## Calculated electron affinity, band gap and ionisation energy of films that contain zinc

Calculated electron affinity, band gap and ionisation energy for 7 films that contain zinc are given in the table. The calculations used PBE+D4 as implemented in VASP. The geometries used here come from an earlier relaxation with PBEsol.

\begin{tabular}{lrrrrr}
\hline
crystal & crystal structure & film & electron affinity (eV) & band gap (eV) & ionisation energy (eV) \\
\hline
ZnHgSe2(10-10) & P6\_3mc & 10.8 Å & 4.71 & 0.557 & 5.3 \\
Mg5Zn10Te9Se6(100) & – & 11 Å, Se at the surface & 3.81 & 1.611 & 5.4 \\
ZnSe(110) & zinc blende & 6.0 Å & 3.63 & 1.993 & 5.6 \\
ZnS(11-20) & wurtzite & 7.6 Å & 3.38 & 2.804 & 6.2 \\
MgZn2Te3(100) & – & 11 Å, Te at the surface & 3.33 & 2.006 & 5.3 \\
MgZnO2(110) & P4/mmm & 4.2 Å & 3.28 & 1.250 & 4.5 \\
K2ZnCdBi2(11-20) & P-6m2 & 9.6 Å & 3.18 & 0.625 & 3.8 \\
\hline
\end{tabular}

The band gap ranges from 0.557 eV for ZnHgSe2(10-10) to 2.804 eV for ZnS(11-20). As a rule, though not without exceptions, a higher ionisation energy goes together with a larger band gap in this table. Compare ZnHgSe2(10-10) with MgZnO2(110). The ionisation energy is 5.3 eV for ZnHgSe2(10-10) and 4.5 eV for MgZnO2(110), so it is higher for ZnHgSe2(10-10), yet the band gap of ZnHgSe2(10-10), 0.557 eV, is smaller than the 1.250 eV of MgZnO2(110).